The table below lists 9 barium-doped crystals with their substitution energy and distance to the site's neighbours. All values were calculated with MACE-MPA-0 in MACE.

```
crystal,crystal structure,defect,substitution energy (eV),mean distance to neighbours (Å)
SrTiO3,I4/mcm,"Ba-doped, cell of 40 atoms",9.310,2.3865
La4Y2O9,P3m1,"Ba-doped, cell of 45 atoms",3.080,2.5773
La2BiO2,I4/mmm,"Ba-doped, cell of 25 atoms",1.601,2.5996
LaMg2TaO6,R-3,"Ba-doped, cell of 40 atoms",2.703,2.6156
La2O3,P-3m1,"Ba-doped, cell of 30 atoms",2.915,2.7598
SrCu2O2,I4_1/amd,"Ba-doped, cell of 30 atoms",0.330,2.8072
Sr2PH,P3m1,"Ba-doped, cell of 36 atoms",-0.026,3.1728
Sr3CaSe4,Pm-3m,"Ba-doped, cell of 32 atoms",0.289,3.2009
LaRu3Si2,P6/mmm,"Ba-doped, cell of 54 atoms",1.641,3.4441
```

Ba-doped LaRu3Si2 has the largest distance to the site's neighbours of all entries (3.4441 Å), while Ba-doped SrTiO3 has the smallest (2.3865 Å). On the whole, a larger distance to the site's neighbours tends to come with a lower substitution energy.

An exception: Ba-doped La2O3 has a distance to the site's neighbours of 2.7598 Å and Ba-doped La2BiO2 one of 2.5996 Å, so the distance to the site's neighbours of Ba-doped La2O3 is larger. Even so, the substitution energy of Ba-doped La2O3 (2.915 eV) is higher than that of Ba-doped La2BiO2 (1.601 eV). Splitting the table helps here: the 6 crystals that contain oxygen have an average distance to the site's neighbours of 2.6243 Å, the other crystals one of 3.2726 Å.

Each defect is neutral, and its energy assumes that atoms are exchanged with the pure elements.